**Computed formation energies for crystals of space group Pmm2**

Calculations with LDA, run in SIESTA 5.4.2, provide the formation energies of the 10 crystals of space group Pmm2 below. The calculations do not produce the mean atomic mass. The formula alone determines it.

| crystal | formation energy (eV/atom) | mean atomic mass (u) |
|---|---|---|
| InCu3Au3Sn | 0.1781 | 126.88 |
| PdPtTeS | −0.2246 | 115.29 |
| NiCu7Ag2Ir2 | 0.1913 | 91.97 |
| AlGaBiP | −0.1065 | 84.16 |
| HfVSiGe | −0.3471 | 82.54 |
| NiCu7Ag2Pd2 | 0.0226 | 77.67 |
| Ni6MoSn | −0.1275 | 70.85 |
| TiTaSn2O6 | −2.5916 | 56.22 |
| TaVO5 | −2.9991 | 44.56 |
| Al3P5N8 | −0.3043 | 21.74 |

As a rule, the formation energy is higher where the mean atomic mass is higher, with some exceptions. One exception involves PdPtTeS and NiCu7Ag2Pd2. The mean atomic mass of PdPtTeS (115.29 u) exceeds that of NiCu7Ag2Pd2 (77.67 u), while its formation energy (−0.2246 eV/atom) is lower than that of NiCu7Ag2Pd2 (0.0226 eV/atom). The table places NiCu7Ag2Ir2 at the top in formation energy with 0.1913 eV/atom and TaVO5 at the bottom with −2.9991 eV/atom. The 3 crystals that contain copper have a mean formation energy of 0.1307 eV/atom, the others a mean of −0.9572 eV/atom.